We computed band gap and mean nearest-neighbour distance with r2SCAN in VASP for 15 crystals that contain lithium, and the table gives the results.

```
crystal,band gap (eV),mean nearest-neighbour distance (Å)
LiHF2 (R-3m),9.2,1.3512
Li2TiSiO5 (P4/nmm),3.8,1.7415
Li3AlMo2As2O14 (P-1),3.3,1.7802
Li2GaBiO4 (P-3m1),1.3,1.8864
Li2HfF6 (P-31m),8.4,1.9957
Li2ZrF6 (P-31m),7.4,1.9988
LiBiTeO6 (Imma),0.7,2.0061
Li3N (P6_3/mmc),1.7,2.0459
LiMoN2 (R-3m),0.0,2.1001
LiAgBi2O6 (R3),0.0,2.1310
Li4Se3S (P3m1),0.6,2.5197
LiGa (Fd-3m),0.0,2.6705
Li2InCu (Heusler),0.0,2.7016
LiZnSb (P6_3mc),0.8,2.7315
K5LiSe3 (P-62m),1.8,2.9331
```

The mean nearest-neighbour distance and the band gap tend to move in opposite directions: where the mean nearest-neighbour distance is larger, the band gap is mostly smaller. Look at K5LiSe3 and LiMoN2 to see that the rule is not strict: K5LiSe3 has a larger mean nearest-neighbour distance (2.9331 Å against 2.1001 Å), but a larger band gap (1.8 eV against 0.0 eV).

Not every crystal in this list is known to be makeable, and some exist only on paper. Calculations of this kind cannot settle that.